### A table of effective electron mass, minimum direct gap and effective hole mass for crystals of three elements

Below are the effective electron mass, minimum direct gap and effective hole mass of 11 crystals of three elements. Each value comes from an LDA (VWN) calculation carried out in FLEUR MaX-R8.1. Before these calculations, the structures were relaxed with PBE+D3(BJ), which is not the method used for the values themselves.

\begin{tabular}{lrrrr}
\hline
crystal & structure & electron mass (mₑ) & minimum direct gap (eV) & hole mass (mₑ) \\
\hline
ZnSnO2 & I4mm & 0.3 & 1.227 & 0.49 \\
WMoO4 & P-6m2 & 0.6 & 1.266 & 0.48 \\
SnPbO2 & P4mm & 0.3 & 1.732 & 2.22 \\
LiAlBr4 & Cmmm & 0.3 & 2.186 & 1.03 \\
Mo2TeSe3 & P3m1 & 0.5 & 1.122 & 1.18 \\
ZnHgI4 & P-4m2 & 0.2 & 1.342 & 0.51 \\
Bi2TeSe2 & R-3m & 0.1 & 0.425 & 0.14 \\
MoTeSe & P6\_3mc & 0.5 & 1.292 & 1.08 \\
InSbSe3 & R3m & 0.2 & 0.543 & 0.35 \\
CaClF & P3m1 & 1.3 & 4.782 & 2.18 \\
SiSeS & P3m1 & 0.3 & 1.338 & 0.52 \\
\hline
\end{tabular}

Crystals with a larger effective hole mass tend to have a larger minimum direct gap as well. One exception is Mo2TeSe3, which has a larger effective hole mass than ZnHgI4 (1.18 mₑ against 0.51 mₑ) but a smaller minimum direct gap (1.122 eV against 1.342 eV). SnPbO2 and CaClF have nearly the same effective hole mass, 2.22 mₑ and 2.18 mₑ, but clearly different minimum direct gaps, 1.732 eV and 4.782 eV.